### Calculated band gap and formation energy of crystals of space group Imm2

The band gap and formation energy given here for 7 crystals of space group Imm2 are calculated values, obtained with PBEsol in ABINIT 10.8.3. The mean atomic mass listed in the table is obtained from the formula alone.

| crystal | band gap (eV) | mean atomic mass (u) | formation energy (eV/atom) |
|---|---|---|---|
| Si9C | 0.000 | 26.48 | 0.1033 |
| Si7GeSn2 | 0.000 | 50.66 | 0.0989 |
| B5SbAs2P2 | 0.342 | 38.76 | -0.0466 |
| Ga5SbAs2P2 | 0.425 | 68.22 | -0.2775 |
| Al5SbAs2P2 | 0.877 | 46.85 | -0.3974 |
| Si2GeSnO8 | 2.535 | 31.29 | -2.1581 |
| ScAl2GaO6 | 2.696 | 26.46 | -2.8403 |

As a rule, crystals whose band gap is larger have a lower formation energy. No steady trend in the formation energy is seen along the series B5SbAs2P2 -0.0466 eV/atom, Al5SbAs2P2 -0.3974 eV/atom, Ga5SbAs2P2 -0.2775 eV/atom, in which a single element moves down its group. The formation energy ranges from -2.8403 eV/atom for ScAl2GaO6 to 0.1033 eV/atom for Si9C. Measured band gaps are usually larger than those calculated with PBEsol.